The table below lists the transverse speed of sound, minimum optical phonon frequency and formation energy of 9 crystals that contain tantalum, all of which I calculated with PET-OMAD-S in UPET 0.3.1.

```
crystal     structure  transverse speed of sound (km/s)  min. optical phonon at Γ (cm⁻¹)  formation energy (eV/atom)
TaSi5Ge6         Pmm2                               2.4                               25                      0.2482
Ta3Nb3Al2         R32                               2.3                               85                     −0.1525
ZrTaGe2          Pmmm                               2.4                              −36                     −0.3795
TaNbAs2            Cm                               2.4                               72                     −0.4321
HfTaVC3          Imm2                               3.7                              139                     −0.7016
Zr2Ta2SiC3        R3m                               3.1                               76                     −0.7600
Ta2WCN2          Amm2                               3.6                              158                     −0.8184
TaNbP2             Cm                               3.3                              125                     −1.0675
TaVN2           P-6m2                               4.4                              214                     −1.3273
```

As far as I can see, the transverse speed of sound tends to be lower where the formation energy is higher, with some exceptions. For HfTaVC3 and TaNbP2, the relation is reversed. The formation energy of HfTaVC3 is higher (−0.7016 eV/atom against −1.0675 eV/atom), but its transverse speed of sound is higher (3.7 km/s against 3.3 km/s). At the top of the range for formation energy is TaSi5Ge6 with 0.2482 eV/atom, and at the bottom is TaVN2 with −1.3273 eV/atom. Where the table gives a negative phonon frequency, the frequency is really imaginary. I take this to mean that the structure is not stable in this form.